## Computed minimum optical phonon frequency, density of states near the Fermi level and density across crystals of space group P4/mmm

For 11 crystals of space group P4/mmm, minimum optical phonon frequency, density of states near the Fermi level and density were computed with VASP 6.6.1 at the r2SCAN level and are collected below.

```
crystal	min. optical phonon at Γ (cm⁻¹)	DOS within 0.2 eV of the Fermi level (states/eV per atom)	density (g/cm³)
MgRu	203.3	1.367	6.8
SbSe3	43.0	0.554	6.1
NiRuGe2	98.8	0.458	9.6
NiPt2Sn	74.7	0.400	15.5
Al3Rh	121.1	0.373	5.1
BaPd2Sb2	46.7	0.367	7.6
Al4Ni3Ru	165.2	0.341	6.6
Ti2CN	292.6	0.303	5.1
InCuPt2	96.4	0.259	15.3
Ga2Cu	68.0	0.244	7.4
Al2AsN	-338.0	0.118	4.4
```

Across these crystals, density of states near the Fermi level does not follow minimum optical phonon frequency in any evident way. We find the lowest minimum optical phonon frequency for Al2AsN, -338.0 cm⁻¹, and the highest for Ti2CN, 292.6 cm⁻¹. In the table below, imaginary phonon frequencies are listed as negative values. Their presence shows that the structure, as given, is not stable.